We calculate the mean nearest-neighbour distance, density of states near the Fermi level and surface energy of 7 films with (010) faces with PBEsol in the unnamed code, and the table below gives the results.

| crystal | crystal structure | film | mean nearest-neighbour distance (Å) | DOS within 0.2 eV of the Fermi level (states/eV per atom) | surface energy (J/m²) |
|---|---|---|---|---|---|
| NiCuAgSn(010) | P2_1/m | 4.3 Å | 2.5479 | 0.6 | 1.071 |
| TiAl4Co(010) | Amm2 | 3.9 Å | 2.4364 | 0.7 | 1.615 |
| CoIr2Ru(010) | Cm | 4.0 Å | 2.4348 | 1.6 | 3.326 |
| Hf2NbVN4(010) | Cm | 6.2 Å | 2.0274 | 0.5 | 2.754 |
| UReB4(010) | Cmmm | 4.6 Å | 1.9900 | 0.8 | 3.084 |
| AlSb(010) | Cm | 9.6 Å | 2.6950 | 0.2 | 0.394 |
| NiPdGe2(010) | P2_1/m | 3.5 Å | 2.3982 | 0.6 | 1.290 |

The mean nearest-neighbour distance ranges from 1.9900 Å for UReB4(010) to 2.6950 Å for AlSb(010). Crystals with a higher surface energy mostly have a smaller mean nearest-neighbour distance. The tendency does not hold for CoIr2Ru(010) and Hf2NbVN4(010). Although CoIr2Ru(010) has the higher surface energy of the two, 3.326 J/m² against 2.754 J/m², its mean nearest-neighbour distance of 2.4348 Å is larger than the 2.0274 Å of Hf2NbVN4(010).